The table lists the densities of states near the Fermi level of 8 crystals that contain nickel, calculated with PBEsol in SIESTA. Prior to these calculations, all structures were relaxed using PBE. Mean atomic mass is included as a quantity fixed by the formula, independent of the calculations.

| crystal | mean atomic mass (u) | DOS within 0.2 eV of the Fermi level (states/eV per atom) |
|---|---|---|
| NiPdSi2 (Pmc2_1) | 55.32 | 0.26 |
| NiSi (P2_13) | 43.39 | 0.34 |
| MgNiPd2O4 (C2/m) | 44.98 | 0.35 |
| ZnCd2NiSe4 (Pm) | 83.10 | 0.44 |
| LaNiBN (P4/nmm) | 55.60 | 0.44 |
| TaNiSi2 (Pmn2_1) | 73.95 | 0.53 |
| FeNi3 (Cu3Au type) | 57.98 | 0.73 |
| NiRu (P3m1) | 79.88 | 1.37 |

The density of states near the Fermi level ranges from 0.26 states/eV per atom for NiPdSi2 to 1.37 states/eV per atom for NiRu. Density of states near the Fermi level and mean atomic mass broadly go together in this set, with a higher density of states near the Fermi level usually matched by a higher mean atomic mass. FeNi3 and ZnCd2NiSe4 run against this tendency. The density of states near the Fermi level of FeNi3 is higher (0.73 states/eV per atom against 0.44 states/eV per atom), yet its mean atomic mass is lower (57.98 u against 83.10 u).

These results do not indicate whether each crystal can actually be prepared. Some of the crystals exist only in calculations.